**The density and volume per atom of crystals of two elements**

In the table below are the density and volume per atom of 9 crystals of two elements. These values were not taken from elsewhere but calculated by us with PBE in the unnamed plane-wave code. The mean atomic mass depends only on the formula, so it is not an outcome of the calculations.

```
crystal   structure  mean atomic mass (u)  density (g/cm³)  volume per atom (Å³)
Si3Pb      P6_3/mmc                  72.9              5.7                  21.1
HfRe3    Cu3Au type                 184.3             18.6                  16.4
CdS           I-43m                  72.2              3.6                  33.0
Be2Au        P6/mmm                  71.7             10.3                  11.6
NaCl      rock salt                  29.2              2.1                  23.1
Ba2Br        P4/mmm                 118.2              4.1                  48.4
InP        P6_3/mmc                  72.9              5.6                  21.7
Pd2S           Pnnm                  81.6              8.4                  16.2
WF2       CdI2 type                  73.9              7.1                  17.2
```

On the whole, crystals with a higher density tend to have a smaller volume per atom, although the trend is not without exceptions. Against this trend, Ba2Br combines a higher density than NaCl (4.1 g/cm³ versus 2.1 g/cm³) with a volume per atom that is larger (48.4 Å³ versus 23.1 Å³). The comparison between Ba2Br and NaCl is decided by atomic mass. The atoms of Ba2Br occupy more volume, but with a mean mass of 118.2 u against 29.2 u they are heavy enough that Ba2Br ends up the denser crystal, since density is the mean atomic mass divided by the volume per atom.